### Results for crystals of space group R3m that contain arsenic: Young's modulus, bulk modulus, lattice parameter a and elastic constant C44

For 12 crystals of space group R3m that contain arsenic, the Young's modulus, bulk modulus, lattice parameter a and elastic constant C44 were calculated with PET-MAD-S 1.6+D3(BJ) in UPET 0.3.1. The results are given in the following table.

| crystal | Young's modulus (GPa) | bulk modulus (GPa) | a (Å) | C44 (GPa) |
|---|---|---|---|---|
| ZnCdAsBr | 17 | 36 | 4.3749 | 5 |
| MoAsBr | 68 | 58 | 3.2866 | 9 |
| ZnInAsSe | 66 | 58 | 4.1678 | 23 |
| In5As2P3 | 71 | 63 | 4.2066 | 24 |
| Al2SbAs | 82 | 60 | 4.1661 | 29 |
| AlGa3TlAs5 | 87 | 62 | 4.0641 | 30 |
| Al3GaBiAs3 | 87 | 61 | 4.0977 | 31 |
| Al3GaSbAs3 | 90 | 64 | 4.0769 | 32 |
| Ga6InAs7 | 95 | 63 | 4.0321 | 33 |
| Ga5SbAs4 | 96 | 62 | 4.0522 | 35 |
| Al3Ga2As5 | 102 | 69 | 3.9934 | 35 |
| Al8As5P3 | 108 | 74 | 3.9423 | 38 |

- A tendency is apparent: where the Young's modulus is higher, the lattice parameter a is usually smaller.
- The tendency is not followed by Al3GaSbAs3 and MoAsBr. Here Al3GaSbAs3 has the higher Young's modulus, 90 GPa compared with 68 GPa, while its lattice parameter a of 4.0769 Å is larger than the value of 3.2866 Å for MoAsBr.
- The lattice parameter a ranges from 3.2866 Å for MoAsBr to 4.3749 Å for ZnCdAsBr.